Crystals that contain nickel and their density of states near the Fermi level and net spin moment per atom

For 8 crystals that contain nickel, the density of states near the Fermi level and net spin moment per atom were calculated with HISS. The program used was the unnamed code. The table below shows the results.

```
crystal	DOS within 0.2 eV of the Fermi level (states/eV per atom)	net moment per atom (μB)
MnAlNi2 (Heusler)	0.10	1.50
FeNi3 (Cu3Au type)	0.14	1.52
LiNi8 (I4/mmm)	0.22	0.75
CoNiPd4Sn2 (Pmmm)	0.26	0.24
NiAgO2 (R-3m)	0.27	0.25
Fe2NiPt5 (I4/mmm)	0.29	1.28
CoNi3 (Cu3Au type)	0.38	1.03
CoNi (CsCl type)	0.61	1.35
```

The largest net spin moment per atom in the table belongs to FeNi3 (1.52 μB), and the smallest to CoNiPd4Sn2 (0.24 μB). In this table, the density of states near the Fermi level and the net spin moment per atom show no clear relation.